# Crystals of two elements: mean nearest-neighbour distance and elastic constant C12

The table below lists the mean nearest-neighbour distance and elastic constant C12 of 10 crystals of two elements, calculated with PET-OMat-S in UPET.

```
crystal,structure,mean nearest-neighbour distance (Å),C12 (GPa)
MgAg3,Cu3Au type,2.939,65
TiTa6,R-3,2.850,152
NbGa12,Im-3,2.827,54
PdPt,P4/mmm,2.791,143
FePd3,Cu3Au type,2.749,120
PtAs,NiAs type,2.645,112
Si5Sn3,R3m,2.519,35
Fe7Ru,P-6m2,2.444,54
TbO,rock salt,2.424,37
Si7Ge,P-4m2,2.376,27
```

As a tendency, a larger mean nearest-neighbour distance went with a higher elastic constant C12 in this table. An exception to this was found in MgAg3 compared with PdPt: 2.939 Å against 2.791 Å for the mean nearest-neighbour distance, which is larger for MgAg3, but 65 GPa against 143 GPa for the elastic constant C12, which is lower for MgAg3. The elastic constant C12 was highest for TiTa6 (152 GPa) and lowest for Si7Ge (27 GPa).